Computed formation energy, volume per atom and density for crystals that contain hafnium

Here are 11 crystals that contain hafnium, each with its formation energy, volume per atom and density. The numbers come from calculations with PBE, run in VASP 6.6.1.

| crystal | formation energy (eV/atom) | volume per atom (Å³) | density (g/cm³) |
|---|---|---|---|
| ZrHfTaO6 (P3m1) | −3.038 | 10.85 | 9.30 |
| HfTiSi2O8 (P2) | −2.843 | 10.76 | 5.28 |
| HfW3O8 (C2/m) | −2.162 | 11.72 | 10.13 |
| Hf6CN5 (P-3m1) | −1.652 | 11.82 | 13.50 |
| ZrHf2CN2 (Imm2) | −1.555 | 12.13 | 11.14 |
| Zr4HfTa2N7 (C2/m) | −1.518 | 11.63 | 10.23 |
| Hf3Ta2Nb2N7 (R3m) | −1.291 | 11.16 | 12.55 |
| Zr2HfS6 (I4/mmm) | −1.253 | 20.32 | 5.02 |
| HfTi3S8 (Cmmm) | −1.227 | 20.57 | 3.89 |
| Hf2TiMoSi4 (Pm) | −0.613 | 15.88 | 8.01 |
| Hf2Ti3W3Si8 (Pmm2) | −0.289 | 15.68 | 8.45 |

The volume per atom and the formation energy mostly move together. A larger volume per atom usually comes with a higher formation energy. Hf6CN5 and Hf3Ta2Nb2N7 go against this tendency. Hf6CN5 has the larger volume per atom, 11.82 Å³ against 11.16 Å³. Yet its formation energy is lower, −1.652 eV/atom against −1.291 eV/atom. HfTi3S8 has the largest volume per atom in the table. The smallest belongs to HfTiSi2O8.